### Calculated electron affinity, ionisation energy and minimum direct gap of films that contain silicon

Consider 10 films that contain silicon. For each of them, electron affinity, ionisation energy and minimum direct gap were calculated with HSE06@PBE, using GPAW 26.7.0, and the results are collected in the table. These values were computed on structures relaxed beforehand with PBE.

| crystal | crystal structure | film | electron affinity (eV) | ionisation energy (eV) | minimum direct gap (eV) |
|---|---|---|---|---|---|
| HfSiC2(11-20) | P6_3mc | 8.3 Å | 2.404 | 4.237 | 1.9 |
| Si3GeO8(100) | Cmmm | 9.1 Å | 4.321 | 9.147 | 4.8 |
| SiGe3(11-20) | R3m | 6.0 Å, H-capped | 3.023 | 5.030 | 2.1 |
| SnSiO4(100) | P-42_1m | 4.5 Å | 4.992 | 9.304 | 4.3 |
| Si2Sn(100) | I-4m2 | 4.1 Å, H-capped | 3.183 | 5.229 | 2.0 |
| MgSiSb2(010) | Pna2_1 | 4.5 Å | 3.980 | 5.394 | 1.4 |
| MgSiN2(110) | I-42d | 8.2 Å | 2.480 | 6.237 | 3.9 |
| LiSiNO(100) | Pca2_1 | 13.1 Å | 1.932 | 6.997 | 5.1 |
| SiS2(110) | I-42d | 10.0 Å | 3.940 | 7.517 | 3.6 |
| ZnSiN2(11-20) | P3m1 | 6.2 Å | 3.756 | 6.398 | 2.6 |

The minimum direct gap ranges from 1.4 eV for MgSiSb2(010) up to 5.1 eV for LiSiNO(100). Ionisation energy and minimum direct gap tend to move together here, a higher ionisation energy mostly coming with a larger minimum direct gap. Against the tendency, SnSiO4(100) combines a higher ionisation energy than LiSiNO(100) (9.304 eV against 6.997 eV) with a minimum direct gap that is smaller (4.3 eV against 5.1 eV). Another exception appears with MgSiSb2(010) and SiGe3(11-20): MgSiSb2(010) has the higher ionisation energy (5.394 eV against 5.030 eV), yet its minimum direct gap is smaller than that of SiGe3(11-20) (1.4 eV against 2.1 eV). If only the 3 crystals that contain oxygen are taken, the mean minimum direct gap is 4.7 eV. Without them it is 2.5 eV.